### A look at crystals that contain arsenic through their mean nearest-neighbour distance and formation energy

For 9 crystals that contain arsenic, we calculated the mean nearest-neighbour distance and formation energy with PBE, using VASP. The results are collected in the table that follows. One column is different in kind: the mean atomic mass is simply worked out from the formula of each crystal.

```
crystal       structure  mean atomic mass (u)  mean nearest-neighbour distance (Å)  formation energy (eV/atom)
Zn2GeAsP           P4mm                 61.86                                 2.53                       0.103
Ga4AsN3            Pmm2                 49.48                                 2.05                      -0.216
AlGaAsN          P222_1                 46.41                                 2.12                      -0.333
GaIn4As5           Imm2                 90.36                                 2.60                      -0.253
In2AsP               Cm                 83.88                                 2.61                      -0.225
Hg3As2            Pn-3m                150.32                                 2.85                       0.319
Ga2In3Sb3As2       Imm2                 99.90                                 2.70                      -0.164
TiGaInAs3          P3m1                 76.20                                 2.54                      -0.231
AlGa4AsN6          P3m1                 38.74                                 1.96                      -0.327
```

As a rule of thumb, the mean atomic mass follows the mean nearest-neighbour distance here. A crystal whose mean nearest-neighbour distance is larger mostly has a mean atomic mass that is higher. The tendency does not hold everywhere. Compared with Ga4AsN3, AlGaAsN has a larger mean nearest-neighbour distance (2.12 Å against 2.05 Å) but a lower mean atomic mass (46.41 u against 49.48 u). The mean nearest-neighbour distance ranges from 1.96 Å for AlGa4AsN6 up to 2.85 Å for Hg3As2.